Calculated density and lattice parameter a for crystals of the NiAs type

For 6 crystals of the NiAs type, we calculated the density and lattice parameter a with PBE+D4, using CP2K. The results are collected in the following table. The mean atomic mass in the table is not a calculated result. It follows directly from the formula.

| crystal | density (g/cm³) | a (Å) | mean atomic mass (u) |
|---|---|---|---|
| AuSe | 11.012 | 4.101 | 138 |
| GaSe | 5.996 | 3.770 | 74 |
| GaP | 4.999 | 3.567 | 50 |
| SrO | 4.968 | 3.579 | 52 |
| MgTe | 4.803 | 4.197 | 76 |
| GaS | 4.762 | 3.566 | 51 |

- In most cases, the crystal with the higher mean atomic mass also has the larger lattice parameter a.
- An exception: AuSe has a mean atomic mass of 138 u and MgTe one of 76 u, so the mean atomic mass of AuSe is higher. Even so, the lattice parameter a of AuSe (4.101 Å) is smaller than that of MgTe (4.197 Å).
- Among the entries, 3 crystals contain gallium. Their lattice parameter a averages 3.634 Å, and that of the other crystals 3.959 Å.
- MgTe has the largest lattice parameter a of all entries (4.197 Å), while GaS has the smallest (3.566 Å).